## Table of maximum gap near the Fermi level and change in volume per atom for point defects in crystals that contain germanium

This file holds maximum gap near the Fermi level and change in volume per atom for 11 point defects in crystals that contain germanium. The values come from r2SCAN calculations run in GPAW.

| crystal | crystal structure | defect | max. gap near the Fermi level (eV) | change in volume (%) |
|---|---|---|---|---|
| Ge3N4 | Fd-3m | 6.25% Cl | 0.211 | 5.901 |
| Si5Ge3 | P-43m | 5% In | 0.609 | 1.868 |
| HfGe3O8 | Cmmm | 12.5% N | 2.201 | 1.652 |
| SiGe9 | I-4 | P-doped, cell of 40 atoms | 0.417 | 1.031 |
| SiGe | I-4m2 | 16.7% As | 0.658 | 0.281 |
| GeC | P3m1 | N-doped, cell of 30 atoms | 2.037 | -0.084 |
| Si4GeSn | P3m1 | 4.17% P | 0.300 | -0.137 |
| Ga2GeS | I-42d | Si-doped, cell of 32 atoms | 1.250 | -0.258 |
| Ge | P6_3/mmc | Si-doped, cell of 32 atoms | 0.279 | -0.416 |
| Si3Ge4Sn | P-43m | Ga-doped, cell of 32 atoms | 0.554 | -1.406 |
| Ge2SiN4 | R3m | B-doped, cell of 28 atoms | 2.593 | -1.905 |

Ge3N4 with 6.25% Cl has the largest change in volume per atom in the table, 5.901 %. B-doped Ge2SiN4 has the smallest change in volume per atom, -1.905 %. Knowing the change in volume per atom of a crystal here does not help predict its maximum gap near the Fermi level.